9 crystals that contain titanium, transverse speed of sound and density of states near the Fermi level. All values calculated with r2SCAN in the unnamed plane-wave code.

```
crystal	transverse speed of sound (km/s)	DOS within 0.2 eV of the Fermi level (states/eV per atom)
TiAlIrW (F-43m)	2.6	1.013
TiMo3 (Pm-3n)	2.9	0.904
KTiS2 (P-3m1)	3.5	0.730
Ti3Co4Cu (R-3m)	2.5	0.729
TiAl3 (Pmm2)	4.5	0.608
TiAl3 (Cu3Au type)	4.8	0.540
Ti3NbN4 (P4/mmm)	5.5	0.410
HfTi2CN2 (I4/mmm)	4.9	0.367
TiVSi4 (F222)	5.5	0.311
```

Of the crystals listed, TiAlIrW has the highest density of states near the Fermi level and TiVSi4 the lowest. Density of states near the Fermi level and transverse speed of sound tend to move in opposite directions: where density of states near the Fermi level is higher, transverse speed of sound is mostly lower. One exception: TiMo3, with density of states near the Fermi level 0.904 states/eV per atom, has a transverse speed of sound of 2.9 km/s, while Ti3Co4Cu, with density of states near the Fermi level 0.729 states/eV per atom, has 2.5 km/s. So TiMo3 has the higher density of states near the Fermi level but its transverse speed of sound is higher.